Calculated volume per atom and minimum direct gap of crystals that contain zinc

The volume per atom and minimum direct gap shown below were not measured but calculated, with PBEsol+D3 in SIESTA, for 8 crystals that contain zinc. One column needs no calculation at all: the mean atomic mass comes straight from the formula of each crystal.

| crystal | volume per atom (Å³) | minimum direct gap (eV) | mean atomic mass (u) |
|---|---|---|---|
| LiZnN (half-Heusler) | 9.37 | 0.8 | 28.78 |
| ZnO (P4_2/mnm) | 12.13 | 1.0 | 40.69 |
| ZnSnP2 (I-42d) | 22.09 | 1.0 | 61.51 |
| Mg3Zn2CdO6 (Cm) | 12.52 | 1.5 | 34.34 |
| ZnAl2Se4 (I-4) | 22.89 | 2.3 | 62.18 |
| ZnGa2O4 (spinel) | 10.37 | 2.8 | 38.40 |
| MgZnBr4 (P2/m) | 24.67 | 3.6 | 68.22 |
| ZnF2 (rutile) | 11.48 | 3.9 | 34.46 |

Reading down the column, we find that the volume per atom is largest for MgZnBr4, at 24.67 Å³, and smallest for LiZnN, at 9.37 Å³. As a rule of thumb for this table, a larger volume per atom mostly comes with a higher mean atomic mass, even if not every pair of crystals follows it. Not every pair follows the trend, however. Mg3Zn2CdO6 has a larger volume per atom than ZnGa2O4, with 12.52 Å³ compared with 10.37 Å³, but its mean atomic mass of 34.34 u is lower than the 38.40 u of ZnGa2O4.